### Calculated maximum shift of a host atom and outward shift of the neighbours of point defects in crystals that contain oxygen

Calculations with the chgnet package at the CHGNet 0.3.0 level furnish the maximum shift of a host atom and outward shift of the neighbours of the 8 point defects in crystals that contain oxygen collected in the following table.

| crystal | crystal structure | defect | max. shift of a host atom (Å) | mean outward shift of neighbours (Å) |
|---|---|---|---|---|
| ZrHfO4 | P-4m2 | Hf vacancy, cell of 23 atoms | 0.326 | 0.3 |
| MnO | R-3m | Mn vacancy, +4.5% biaxial strain in the (0001) plane, cell of 31 atoms | 0.323 | 0.2 |
| La2TaNbO8 | P2 | La vacancy (site 2 of 2), cell of 23 atoms | 0.234 | 0.1 |
| Sc3InO6 | R3 | In vacancy, cell of 39 atoms | 0.225 | 0.2 |
| IrWO6 | P4/mmm | Ir vacancy, cell of 31 atoms | 0.165 | 0.1 |
| CoPtO2 | R-3m | Pt-on-Co antisite, cell of 28 atoms | 0.122 | 0.1 |
| ScTaSi2O8 | I-4m2 | Sc-on-Ta antisite, cell of 48 atoms | 0.113 | 0.1 |
| WO3 | ReO3 type | W vacancy, cell of 31 atoms | 0.009 | 0.0 |

- The maximum shift of a host atom and the outward shift of the neighbours broadly rise together: where the one is larger, the other is usually larger as well.
- Compare the La vacancy in La2TaNbO8 with the In vacancy in Sc3InO6: the maximum shift of a host atom is larger for the La vacancy in La2TaNbO8 (0.234 Å, against 0.225 Å), whereas the outward shift of the neighbours is smaller (0.1 Å, against 0.2 Å).
- Of the crystals in the table, the Hf vacancy in ZrHfO4 has the largest maximum shift of a host atom, at 0.326 Å, and the W vacancy in WO3 the smallest, at 0.009 Å.